## Results for crystals that contain thorium: bulk modulus, shear modulus, transverse speed of sound and elastic constant C44

The table below covers 14 crystals that contain thorium. Its columns give the bulk modulus, shear modulus, transverse speed of sound and elastic constant C44. None of these values was measured. They come from PET-OMat-S calculations in UPET.

| crystal | bulk modulus (GPa) | shear modulus (GPa) | transverse speed of sound (km/s) | C44 (GPa) |
|---|---|---|---|---|
| ThAl8Fe4 (I4/mmm) | 120 | 82.33 | 3.8 | 63.17 |
| ThFe2Si2 (I4/mmm) | 151 | 92.04 | 3.3 | 99.57 |
| ThAl8Pd4 (I4/mmm) | 121 | 64.60 | 3.1 | 54.83 |
| ThRu2Si2 (I4/mmm) | 162 | 87.10 | 3.1 | 85.85 |
| ThAl8Cu4 (I4/mmm) | 101 | 53.06 | 3.0 | 51.55 |
| ThNi5 (P6/mmm) | 159 | 68.47 | 2.6 | 70.57 |
| ThZn2 (P6/mmm) | 72 | 35.94 | 2.0 | 37.79 |
| ThPtSn (half-Heusler) | 111 | 42.37 | 1.9 | 35.13 |
| ThIrPb (P-62m) | 122 | 49.82 | 1.8 | 58.20 |
| Th5Sn3 (P6_3/mcm) | 69 | 31.60 | 1.8 | 31.18 |
| ThAg2 (P6/mmm) | 81 | 29.89 | 1.7 | 26.53 |
| ThNiPb (P-62m) | 92 | 30.24 | 1.6 | 35.52 |
| Th3Na (Cu3Au type) | 44 | 22.15 | 1.5 | 30.14 |
| ThBi3 (Cu3Au type) | 59 | 15.03 | 1.1 | 23.79 |

The highest shear modulus belongs to ThFe2Si2 (92.04 GPa). The lowest shear modulus belongs to ThBi3 (15.03 GPa). Crystals with a higher shear modulus tend to have a higher elastic constant C44 as well. The tendency does not always hold. For ThAl8Fe4 the shear modulus is 82.33 GPa, for ThNi5 it is 68.47 GPa. The elastic constant C44 of ThAl8Fe4 is 63.17 GPa, which is lower than the 70.57 GPa of ThNi5.